For 14 crystals that contain chlorine, the band gap, effective hole mass, mean nearest-neighbour distance and effective electron mass were calculated with r2SCAN+rVV10 in VASP 6.6.1 and collected in the table below.

| crystal | band gap (eV) | hole mass (mₑ) | mean nearest-neighbour distance (Å) | electron mass (mₑ) |
|---|---|---|---|---|
| CrClO (Pmmn) | 1.450 | 1.1 | 2.091 | 1.498 |
| PbHCl2 (P2_1/c) | 1.020 | 1.2 | 1.981 | 0.710 |
| SnPbCl4 (R-3m) | 2.456 | 2.2 | 2.878 | 0.703 |
| NbTl3P2Cl2 (Fmm2) | 1.094 | 0.6 | 2.592 | 0.672 |
| Na2CaH2Cl2 (P4/mmm) | 3.125 | 1.2 | 2.517 | 0.627 |
| CsKLaAgCl6 (F-43m) | 3.846 | 0.9 | 2.912 | 0.607 |
| Cs2TeCl6 (Fm-3m) | 2.773 | 2.0 | 2.799 | 0.595 |
| BeBrCl (Pbam) | 6.070 | 1.9 | 2.083 | 0.561 |
| InCl (I4/mmm) | 1.845 | 0.8 | 2.837 | 0.479 |
| LiAgCl2 (R-3m) | 3.060 | 1.0 | 2.613 | 0.405 |
| Bi2BrClO2 (P4mm) | 2.716 | 1.3 | 2.586 | 0.370 |
| CsKAgSbCl6 (F-43m) | 1.513 | 0.4 | 2.853 | 0.362 |
| CdCl2 (P-4m2) | 3.344 | 1.0 | 2.487 | 0.354 |
| Ag2ClF (P4/mmm) | 0.558 | 0.6 | 2.531 | 0.342 |

Of the crystals listed, CsKLaAgCl6 had the largest mean nearest-neighbour distance, 2.912 Å, and PbHCl2 had the smallest mean nearest-neighbour distance, 1.981 Å. In these data, the effective hole mass did not follow the mean nearest-neighbour distance in any recognisable way. SnPbCl4 and CsKAgSbCl6 had nearly the same mean nearest-neighbour distance, 2.878 Å and 2.853 Å, but clearly different values of effective hole mass, 2.2 mₑ and 0.4 mₑ.

Calculations of this kind did not show whether all of these crystals can be made, and some of them exist only on paper.